Surface energy and density of states near the Fermi level of selected films with (100) faces

The surface energy and density of states near the Fermi level of 13 films with (100) faces were determined by PBEsol calculations in GPAW 26.7.0 and are presented below.

\begin{tabular}{lrrrr}
\hline
crystal & crystal structure & film & surface energy (J/m²) & DOS within 0.2 eV of the Fermi level (states/eV per atom) \\
\hline
Al4Ni3Pt(100) & Cmmm & 14.6 Å & 2.3 & 0.4 \\
YMnSi(100) & P4/nmm & 9.7 Å & 1.8 & 0.8 \\
FeCoNi(100) & I4mm & 6.1 Å & 2.8 & 1.0 \\
Ni2SiGe(100) & P2\_1 & 9.2 Å & 0.8 & 0.4 \\
CaAg(100) & Cmcm & 8.1 Å & 0.8 & 0.6 \\
Ti2SiGe(100) & C2/m & 6.5 Å & 1.2 & 0.7 \\
Zr2InNi2(100) & P4/mbm & 3.6 Å & 2.1 & 1.2 \\
Y3Au2(100) & P4/mbm & 8.0 Å & 1.3 & 1.2 \\
InNi2Bi(100) & Pmn2\_1 & 8.0 Å & 1.0 & 0.7 \\
Ag3Sn(100) & Pmmn & 7.2 Å & 0.8 & 0.3 \\
SnP(100) & I4mm & 11.5 Å & 0.7 & 0.3 \\
CeRh2P2(100) & P4/nmm & 6.2 Å & 1.5 & 1.5 \\
Cu3Se2(100) & P-42\_1m & 6.2 Å & 1.2 & 0.7 \\
\hline
\end{tabular}

The density of states near the Fermi level generally follows the surface energy, being higher in crystals whose surface energy is higher. A counterexample is given by Al4Ni3Pt(100) and Y3Au2(100). With a surface energy of 2.3 J/m², Al4Ni3Pt(100) exceeds Y3Au2(100) (1.3 J/m²) in this respect, but its density of states near the Fermi level, 0.4 states/eV per atom, is lower than the 1.2 states/eV per atom found for Y3Au2(100).